**Maximum gap near the Fermi level and distance to the site's neighbours of point defects in crystals that contain magnesium**

Calculations with PBEsol in the unnamed plane-wave code provide the maximum gap near the Fermi level and distance to the site's neighbours of 11 point defects in crystals that contain magnesium, which are given in the table below.

```
crystal     crystal structure                      defect  max. gap near the Fermi level (eV)  mean distance to neighbours (Å)
MgO                 rock salt   F-doped, cell of 32 atoms                                4.06                            2.222
MgTa2O6              P4_2/mnm  Zr-doped, cell of 36 atoms                                3.12                            2.078
K2MgZnF6                Fm-3m                    14.3% Tl                                2.88                            2.274
MgSe              zinc blende   S-doped, cell of 54 atoms                                2.53                            2.475
MgGeO3                    R-3  Mn-doped, cell of 40 atoms                                1.28                            2.159
MgZn3O4                    Pm  Al-doped, cell of 32 atoms                                1.24                            1.801
Mg2Si2AsP3                 C2  Te-doped, cell of 32 atoms                                1.03                            2.716
MgSb2O6              P4_2/mnm  Cl-doped, cell of 36 atoms                                0.84                            2.386
MgZn4CdO6                  Cm  Mn-doped, cell of 24 atoms                                0.33                            2.029
Mg2ZnCdO4                P3m1                      25% Cl                                0.26                            2.577
Mg2Pd3O8               P6_3mc  Ir-doped, cell of 26 atoms                                0.21                            1.996
```

Of the crystals listed, Te-doped Mg2Si2AsP3 has the largest distance to the site's neighbours, 2.716 Å, and Al-doped MgZn3O4 the smallest, 1.801 Å. In this table, the maximum gap near the Fermi level and the distance to the site's neighbours show no clear relation. Separating the 8 crystals that contain oxygen from the others gives mean distances to the site's neighbours of 2.156 Å and 2.488 Å, respectively.